Computed density of states near the Fermi level, Poisson's ratio, bulk modulus and volume per atom: crystals that contain platinum

Below are density of states near the Fermi level, Poisson's ratio, bulk modulus and volume per atom of 8 crystals that contain platinum, all computed with rev-vdW-DF2 using VASP.

| crystal | structure | DOS within 0.2 eV of the Fermi level (states/eV per atom) | Poisson's ratio | bulk modulus (GPa) | volume per atom (Å³) |
|---|---|---|---|---|---|
| Pd3Pt | Cu3Au type | 1.88 | 0.39 | 207.22 | 15.0 |
| Cu3Pt | Cu3Au type | 0.42 | 0.35 | 177.83 | 12.7 |
| NiPt3 | Cu3Au type | 1.64 | 0.34 | 249.19 | 14.3 |
| MnPt3 | Cu3Au type | 0.80 | 0.32 | 232.94 | 14.9 |
| PtTe2 | CdI2 type | 0.43 | 0.26 | 61.36 | 25.1 |
| TaPtSe4 | P-3m1 | 0.39 | 0.25 | 40.50 | 22.2 |
| PtRu3 | Cu3Au type | 1.03 | 0.24 | 316.37 | 13.9 |
| NbPtSe2S2 | P3m1 | 0.43 | 0.23 | 44.34 | 20.5 |

Broadly, a crystal with a higher bulk modulus also has a higher density of states near the Fermi level. An exception: PtRu3 has the higher bulk modulus (316.37 GPa against 207.22 GPa for Pd3Pt) but a lower density of states near the Fermi level (1.03 states/eV per atom against 1.88 states/eV per atom). PtRu3 shows the highest bulk modulus here (316.37 GPa), while TaPtSe4 shows the lowest (40.50 GPa).